**Films with (100) faces: density of states near the Fermi level, work function and mean nearest-neighbour distance**

This entry covers 15 films with (100) faces. Their density of states near the Fermi level, work function and mean nearest-neighbour distance come from r2SCAN calculations run in VASP.

```json
[
  {"crystal": "La2Sb(100)", "crystal structure": "I4/mmm", "film": "9.1 Å", "DOS within 0.2 eV of the Fermi level (states/eV per atom)": 1.25, "work function (eV)": 2.8, "mean nearest-neighbour distance (Å)": 3.2569},
  {"crystal": "Cd(100)", "crystal structure": "I4/mmm", "film": "13.4 Å", "DOS within 0.2 eV of the Fermi level (states/eV per atom)": 0.33, "work function (eV)": 3.9, "mean nearest-neighbour distance (Å)": 2.9169},
  {"crystal": "BaPtSi3(100)", "crystal structure": "I4mm", "film": "4.4 Å", "DOS within 0.2 eV of the Fermi level (states/eV per atom)": 0.51, "work function (eV)": 3.4, "mean nearest-neighbour distance (Å)": 2.6159},
  {"crystal": "Hf3Si2(100)", "crystal structure": "P4/mbm", "film": "7.0 Å", "DOS within 0.2 eV of the Fermi level (states/eV per atom)": 1.01, "work function (eV)": 3.9, "mean nearest-neighbour distance (Å)": 2.5989},
  {"crystal": "Ti2Ag2SiGe(100)", "crystal structure": "Pmn2_1", "film": "3.8 Å", "DOS within 0.2 eV of the Fermi level (states/eV per atom)": 0.75, "work function (eV)": 4.0, "mean nearest-neighbour distance (Å)": 2.5938},
  {"crystal": "GaRu3(100)", "crystal structure": "I4/mmm", "film": "5.6 Å", "DOS within 0.2 eV of the Fermi level (states/eV per atom)": 1.46, "work function (eV)": 4.8, "mean nearest-neighbour distance (Å)": 2.5907},
  {"crystal": "HfVSi(100)", "crystal structure": "P4/nmm", "film": "5.4 Å", "DOS within 0.2 eV of the Fermi level (states/eV per atom)": 0.88, "work function (eV)": 4.2, "mean nearest-neighbour distance (Å)": 2.5623},
  {"crystal": "PtRu(100)", "crystal structure": "Pmn2_1", "film": "5.4 Å", "DOS within 0.2 eV of the Fermi level (states/eV per atom)": 1.41, "work function (eV)": 5.0, "mean nearest-neighbour distance (Å)": 2.5350},
  {"crystal": "KNi2Sb2P2(100)", "crystal structure": "Immm", "film": "15.7 Å", "DOS within 0.2 eV of the Fermi level (states/eV per atom)": 0.46, "work function (eV)": 3.9, "mean nearest-neighbour distance (Å)": 2.4391},
  {"crystal": "TiWSi2(100)", "crystal structure": "Pmn2_1", "film": "7.9 Å", "DOS within 0.2 eV of the Fermi level (states/eV per atom)": 0.64, "work function (eV)": 4.3, "mean nearest-neighbour distance (Å)": 2.4311},
  {"crystal": "Pt2SiGe(100)", "crystal structure": "Pmn2_1", "film": "7.3 Å", "DOS within 0.2 eV of the Fermi level (states/eV per atom)": 0.41, "work function (eV)": 4.9, "mean nearest-neighbour distance (Å)": 2.4021},
  {"crystal": "Al2CoNi(100)", "crystal structure": "P2_1", "film": "13.7 Å", "DOS within 0.2 eV of the Fermi level (states/eV per atom)": 0.60, "work function (eV)": 4.6, "mean nearest-neighbour distance (Å)": 2.3716},
  {"crystal": "Mo2SiC(100)", "crystal structure": "Pmn2_1", "film": "8.9 Å", "DOS within 0.2 eV of the Fermi level (states/eV per atom)": 0.69, "work function (eV)": 4.4, "mean nearest-neighbour distance (Å)": 2.1183},
  {"crystal": "Si2GeSnC2(100)", "crystal structure": "I-4m2", "film": "6.9 Å", "DOS within 0.2 eV of the Fermi level (states/eV per atom)": 0.22, "work function (eV)": 4.6, "mean nearest-neighbour distance (Å)": 2.0031},
  {"crystal": "RuO2(100)", "crystal structure": "rutile", "film": "11.2 Å", "DOS within 0.2 eV of the Fermi level (states/eV per atom)": 0.55, "work function (eV)": 5.8, "mean nearest-neighbour distance (Å)": 1.9213}
]
```

Of all the crystals listed, RuO2(100) comes out with the largest work function (5.8 eV), while La2Sb(100) has the smallest (2.8 eV). In general, where the work function is larger, the mean nearest-neighbour distance is smaller, with some exceptions. It does not hold for PtRu(100) and Mo2SiC(100). Here the crystal with the larger work function, PtRu(100) (5.0 eV against 4.4 eV), is also the one whose mean nearest-neighbour distance is larger (2.5350 Å against 2.1183 Å).